We ran G0W0+BSE calculations in VASP 6.6.1 for 18 crystals that contain oxygen. The table gives the resulting refractive index at 589 nm with excitons, exciton binding energy and energy of the first bright exciton for each of them. For the geometry, we used structures that had already been relaxed with HSE06.

```json
[
  {"crystal": "Sc3In3WO12 (R3)", "refractive index at 589 nm, with excitons": 2.28, "binding energy of the lowest direct exciton (eV)": 0.89, "first bright exciton (eV)": 4.38},
  {"crystal": "TiO2 (Pnma)", "refractive index at 589 nm, with excitons": 2.49, "binding energy of the lowest direct exciton (eV)": 0.54, "first bright exciton (eV)": 3.69},
  {"crystal": "Na2InH4BrO4 (P4/nmm)", "refractive index at 589 nm, with excitons": 1.67, "binding energy of the lowest direct exciton (eV)": 1.20, "first bright exciton (eV)": 5.12},
  {"crystal": "KNbO3 (P4mm)", "refractive index at 589 nm, with excitons": 2.41, "binding energy of the lowest direct exciton (eV)": 0.53, "first bright exciton (eV)": 3.35},
  {"crystal": "TiO2 (P6_3/mmc)", "refractive index at 589 nm, with excitons": 1.79, "binding energy of the lowest direct exciton (eV)": 1.07, "first bright exciton (eV)": 5.33},
  {"crystal": "SnSiO4 (F-43m)", "refractive index at 589 nm, with excitons": 1.44, "binding energy of the lowest direct exciton (eV)": 1.82, "first bright exciton (eV)": 5.96},
  {"crystal": "Na4InBH8Cl2O8 (P-4m2)", "refractive index at 589 nm, with excitons": 1.58, "binding energy of the lowest direct exciton (eV)": 1.27, "first bright exciton (eV)": 5.86},
  {"crystal": "Y2O3 (P-3m1)", "refractive index at 589 nm, with excitons": 2.01, "binding energy of the lowest direct exciton (eV)": 0.68, "first bright exciton (eV)": 6.31},
  {"crystal": "NaNbO3 (cubic perovskite)", "refractive index at 589 nm, with excitons": 2.44, "binding energy of the lowest direct exciton (eV)": 0.33, "first bright exciton (eV)": 3.72},
  {"crystal": "GeO2 (I-42d)", "refractive index at 589 nm, with excitons": 1.65, "binding energy of the lowest direct exciton (eV)": 1.21, "first bright exciton (eV)": 6.00},
  {"crystal": "Ta2O5 (C2/m)", "refractive index at 589 nm, with excitons": 1.95, "binding energy of the lowest direct exciton (eV)": 0.76, "first bright exciton (eV)": 4.97},
  {"crystal": "TiSiO4 (P6_3mc)", "refractive index at 589 nm, with excitons": 1.60, "binding energy of the lowest direct exciton (eV)": 2.11, "first bright exciton (eV)": 5.86},
  {"crystal": "Ti3SiO8 (P3m1)", "refractive index at 589 nm, with excitons": 1.69, "binding energy of the lowest direct exciton (eV)": 1.25, "first bright exciton (eV)": 5.50},
  {"crystal": "Na2InH4ClO4 (P4/nmm)", "refractive index at 589 nm, with excitons": 1.61, "binding energy of the lowest direct exciton (eV)": 1.41, "first bright exciton (eV)": 5.27},
  {"crystal": "Zr3TiO8 (I-42m)", "refractive index at 589 nm, with excitons": 2.31, "binding energy of the lowest direct exciton (eV)": 0.50, "first bright exciton (eV)": 4.96},
  {"crystal": "TiSi3O8 (P3m1)", "refractive index at 589 nm, with excitons": 1.54, "binding energy of the lowest direct exciton (eV)": 2.49, "first bright exciton (eV)": 5.53},
  {"crystal": "Ta2O5 (C2/c)", "refractive index at 589 nm, with excitons": 2.40, "binding energy of the lowest direct exciton (eV)": 0.49, "first bright exciton (eV)": 4.38},
  {"crystal": "NbInO4 (P2/c)", "refractive index at 589 nm, with excitons": 2.18, "binding energy of the lowest direct exciton (eV)": 0.77, "first bright exciton (eV)": 4.84}
]
```

Of all crystals here, KNbO3 comes out with the lowest energy of the first bright exciton, 3.35 eV. At the other end is Y2O3, with 6.31 eV. On the whole, a higher refractive index at 589 nm with excitons tends to come with a lower energy of the first bright exciton. Y2O3 and Na2InH4ClO4 go against this tendency. With a refractive index at 589 nm with excitons of 2.01, Y2O3 is above Na2InH4ClO4 (1.61), while the energy of the first bright exciton of Y2O3, 6.31 eV, is higher than that of Na2InH4ClO4, 5.27 eV.